## Table of density, mean nearest-neighbour distance and formation energy for crystals of two elements

Each of the 6 crystals of two elements in the table was calculated with PBE in VASP 6.6.1, and the columns give the density, mean nearest-neighbour distance and formation energy that came out.

| crystal | structure | density (g/cm³) | mean nearest-neighbour distance (Å) | formation energy (eV/atom) |
|---|---|---|---|---|
| SrPt5 | P6/mmm | 15.40 | 2.79 | -0.5361 |
| IrMo | Pmma | 15.98 | 2.73 | -0.3401 |
| CoGe | P2_13 | 8.77 | 2.38 | -0.2027 |
| Li3In2 | P-3m1 | 4.04 | 2.79 | -0.1816 |
| Mg2Ni | P6_222 | 3.46 | 2.64 | -0.1789 |
| CuSe2 | Pnnm | 6.12 | 2.44 | -0.0919 |

The density and the formation energy broadly run against each other here. Where the density is higher, the formation energy is mostly lower. An example that breaks the trend is IrMo, which has a higher density than SrPt5 (15.98 g/cm³ and 15.40 g/cm³) but a formation energy that is higher (-0.3401 eV/atom and -0.5361 eV/atom). The formation energy spans the range from -0.5361 eV/atom for SrPt5 to -0.0919 eV/atom for CuSe2. Measured volumes are usually slightly smaller than those from PBE, and measured densities correspondingly slightly higher.